For 9 crystals of space group P4/mmm that contain chlorine, the Young's modulus, formation energy and volume per atom were calculated with PET-MAD-S 1.6 using UPET, and the results are collected below. The listed mean atomic mass derives from composition alone, not from the calculations.

| crystal | mean atomic mass (u) | Young's modulus (GPa) | formation energy (eV/atom) | volume per atom (Å³) |
|---|---|---|---|---|
| Sc2PCl3 | 38 | 106.09 | -1.91 | 22.865 |
| Sc2PBrCl2 | 45 | 100.63 | -1.78 | 23.963 |
| BaSrLi2Cl6 | 45 | 57.32 | -2.48 | 22.297 |
| Ca2SnPCl3 | 48 | 54.01 | -1.76 | 26.727 |
| CsScBrCl2 | 66 | 49.28 | -2.14 | 28.703 |
| NaLiCl2 | 25 | 47.41 | -2.06 | 19.627 |
| Rb2CuBiCl6 | 66 | 31.36 | -1.44 | 29.255 |
| Cs2SnPbCl6 | 80 | 25.65 | -1.72 | 35.542 |
| CsSnICl2 | 90 | 25.30 | -1.49 | 38.853 |

Across the table, a higher mean atomic mass generally occurs with a lower Young's modulus. Exceptions exist. One is Sc2PBrCl2, whose mean atomic mass of 45 u is higher than the 25 u of NaLiCl2, while its Young's modulus of 100.63 GPa is higher than the 47.41 GPa of NaLiCl2. The mean Young's modulus is 86.91 GPa among the 3 crystals that contain phosphorus and 39.39 GPa among the rest. Sc2PCl3 has the highest Young's modulus (106.09 GPa) and CsSnICl2 the lowest Young's modulus (25.30 GPa).